For 13 films that contain indium, we calculated the band gap and ionisation energy with HSE03 in VASP, and the results are listed in the table. The structures used here had already been relaxed with another method, r2SCAN.

\begin{tabular}{lrrrr}
\hline
crystal & crystal structure & film & band gap (eV) & ionisation energy (eV) \\
\hline
GaIn2Sb3(010) & Imm2 & 13.5 Å & 0.75 & 4.70 \\
In5Sb3P2(100) & Imm2 & 4.4 Å & 1.84 & 5.34 \\
InSb(11-20) & wurtzite & 9.2 Å & 1.46 & 5.06 \\
Al2InSb3(010) & Imm2 & 20.0 Å & 1.02 & 5.01 \\
AlGaIn3P5(11-20) & R3m & 6.1 Å & 1.12 & 5.70 \\
GaIn2SbAs2(100) & Imm2 & 8.6 Å & 1.44 & 5.13 \\
Ga2InAs3(010) & Imm2 & 6.2 Å & 0.53 & 5.29 \\
NbInO4(001) & P2/c & 5.1 Å & 3.85 & 7.80 \\
Al3GaInP5(11-20) & R3m & 3.9 Å & 2.69 & 6.22 \\
CuInS2(110) & I-42d & 7.8 Å & 1.55 & 5.68 \\
Al2In3As5(11-20) & R3m & 8.4 Å & 1.64 & 5.40 \\
InAs(001) & Pa-3 & 11.3 Å & 0.72 & 5.01 \\
Sc5InN6(100) & C2/m & 14.3 Å & 0.99 & 3.77 \\
\hline
\end{tabular}

As a rule, the crystals with a higher ionisation energy also have a larger band gap, though the rule is not strict. A counterexample is Ga2InAs3(010), which has a higher ionisation energy than Al2InSb3(010) (5.29 eV against 5.01 eV) and still a band gap that is smaller (0.53 eV against 1.02 eV). The largest band gap in the table belongs to NbInO4(001), at 3.85 eV, and the smallest to Ga2InAs3(010), at 0.53 eV.